Calculated mean nearest-neighbour distances of crystals of four elements

For 11 crystals of four elements, the mean nearest-neighbour distances were calculated with PBE in VASP, and the results are collected in the table. The column for mean atomic mass is derived from the formula rather than from the calculations.

| crystal | mean atomic mass (u) | mean nearest-neighbour distance (Å) |
|---|---|---|
| YbMnReSb2 (P3m1) | 132 | 2.74 |
| Sn8Te3Se3S2 (Pmm2) | 102 | 2.88 |
| TaNbCN (Pmm2) | 75 | 2.25 |
| HfCd2PbO6 (I4/m) | 71 | 2.14 |
| Ti2TaNbCo8 (R3m) | 70 | 2.46 |
| KNaCo4Se4 (C2/m) | 61 | 2.53 |
| HfZn2SnO6 (Cm) | 52 | 1.99 |
| HfTi2TaO8 (P-4m2) | 49 | 1.98 |
| SiGeSn2O8 (P-1) | 39 | 1.87 |
| Sc4AlGa3N8 (Pm) | 33 | 1.99 |
| NbV2FeO8 (C2/m) | 32 | 1.93 |

As a rule, the crystals with the higher mean atomic mass are also those whose mean nearest-neighbour distance is larger. One counterexample is TaNbCN, whose mean atomic mass of 75 u is higher than that of KNaCo4Se4 (61 u), although its mean nearest-neighbour distance, 2.25 Å, is smaller than the 2.53 Å of KNaCo4Se4. The mean nearest-neighbour distance ranges from 1.87 Å for SiGeSn2O8 to 2.88 Å for Sn8Te3Se3S2.

Calculations of this kind do not show whether all of these crystals can be made, and some of them exist only on paper.